## Computed lattice parameter c, volume per atom, density and band gap of crystals of space group Amm2

The lattice parameter c, volume per atom, density and band gap shown here for 11 crystals of space group Amm2 were obtained by calculation, with PBEsol+D3 as the method and SIESTA as the program.

| crystal | c (Å) | volume per atom (Å³) | density (g/cm³) | band gap (eV) |
|---|---|---|---|---|
| MgSn3O4 | 9.1435 | 16.88 | 5.5 | 0.713 |
| In4SbAs3 | 12.3846 | 29.73 | 5.6 | 0.000 |
| Mg3CdSe4 | 10.0506 | 27.33 | 3.8 | 1.921 |
| AlGa3Sb2P2 | 11.5960 | 24.20 | 4.6 | 0.272 |
| Ga2In2SbP3 | 11.7272 | 24.76 | 4.9 | 0.000 |
| NaLiMg2F6 | 9.6794 | 10.41 | 3.1 | 6.855 |
| SnH5CBr3N2 | 8.4992 | 16.43 | 3.4 | 0.607 |
| AlGa3Bi2P2 | 11.8550 | 25.43 | 5.8 | 0.000 |
| Mg3CdO4 | 8.1953 | 13.58 | 3.8 | 1.693 |
| AlGa3As2P2 | 11.1160 | 21.47 | 4.3 | 1.191 |
| SnH5CI3N2 | 8.7988 | 19.56 | 3.9 | 0.330 |

No crystal in the table exceeds In4SbAs3 in volume per atom, which reaches 29.73 Å³ there, and none falls below NaLiMg2F6, at 10.41 Å³. There is a tendency here: where the volume per atom is larger, the lattice parameter c is mostly larger as well.

One exception is Mg3CdSe4 compared with AlGa3Sb2P2. Although the volume per atom of Mg3CdSe4 is larger, at 27.33 Å³ against 24.20 Å³, its lattice parameter c of 10.0506 Å is smaller than the 11.5960 Å of AlGa3Sb2P2. Likewise, when we compare SnH5CBr3N2 with NaLiMg2F6, SnH5CBr3N2 has the larger volume per atom of the two, at 16.43 Å³ versus 10.41 Å³, whereas its lattice parameter c, 8.4992 Å, is smaller than that of NaLiMg2F6, which is 9.6794 Å. If we separate out the 3 crystals that contain antimony, their mean volume per atom is 26.23 Å³, against 18.89 Å³ for the rest.